Table of computed mean nearest-neighbour distance, effective hole mass and minimum direct gap for crystals of space group C2 that contain nitrogen

We report the mean nearest-neighbour distance, effective hole mass and minimum direct gap of 13 crystals of space group C2 that contain nitrogen. Every value results from a calculation with PBEsol in VASP. Whether all of these crystals can be prepared remains open from such calculations, since some exist only on paper.

\begin{tabular}{lrrr}
\hline
crystal & mean nearest-neighbour distance (Å) & hole mass (mₑ) & minimum direct gap (eV) \\
\hline
B5Sb2AsN2 & 1.78 & 0.756 & 0.800 \\
Si2Ge3PbN8 & 1.79 & 1.311 & 1.437 \\
Zr3Si3N8 & 1.80 & 1.399 & 1.534 \\
Ge3Sn3N8 & 1.89 & 1.487 & 0.669 \\
GaAlN2 & 1.90 & 0.473 & 2.182 \\
YAlN2 & 1.96 & 0.457 & 2.137 \\
Sc4N3F3 & 2.07 & 2.493 & 2.121 \\
Sc3Al2InN6 & 2.12 & 0.500 & 1.700 \\
YSc2Ga3N6 & 2.13 & 0.422 & 1.717 \\
Sc6AlGaN8 & 2.17 & 0.450 & 0.452 \\
Sc3Ga2InN6 & 2.17 & 0.502 & 1.709 \\
ScGa2In3N6 & 2.18 & 0.610 & 1.306 \\
Y4N3F3 & 2.24 & 2.314 & 1.873 \\
\hline
\end{tabular}

The entries do not reveal a consistent dependence of the minimum direct gap on the mean nearest-neighbour distance. Averaged over the 3 crystals that contain yttrium, the minimum direct gap is 1.909 eV. The other crystals give a mean of 1.391 eV.

With almost equal mean nearest-neighbour distance, 2.17 Å for Sc6AlGaN8 and 2.18 Å for ScGa2In3N6, the two crystals still differ clearly in minimum direct gap: 0.452 eV against 1.306 eV. With 2.182 eV, GaAlN2 reaches the largest minimum direct gap of the set. Sc6AlGaN8 marks the other end with 0.452 eV.